# Computed formation energy, reflectance at 589 nm and lattice parameter b for crystals of space group Imm2

Using VASP at the r2SCAN level, the formation energy, reflectance at 589 nm and lattice parameter b were worked out for 6 crystals of space group Imm2, as the table shows.

```
crystal      formation energy (eV/atom)  reflectance at 589 nm (%)   b (Å)
In4Cu4SeS7                        -0.63                       25.9  7.9130
AlGaTeS2                          -0.87                       20.9  7.1297
Au3Sn                              0.01                       74.5  9.1146
Ag3Sn                              0.06                       75.7  9.5301
In4Cu4Se7S                        -0.57                       27.2  8.2031
In4Cu4Se5S3                       -0.59                       26.9  8.1123
```

The reflectance at 589 nm ranged from 20.9 % for AlGaTeS2 to 75.7 % for Ag3Sn. Ranked by reflectance at 589 nm or by formation energy, the crystals stood in precisely the same sequence.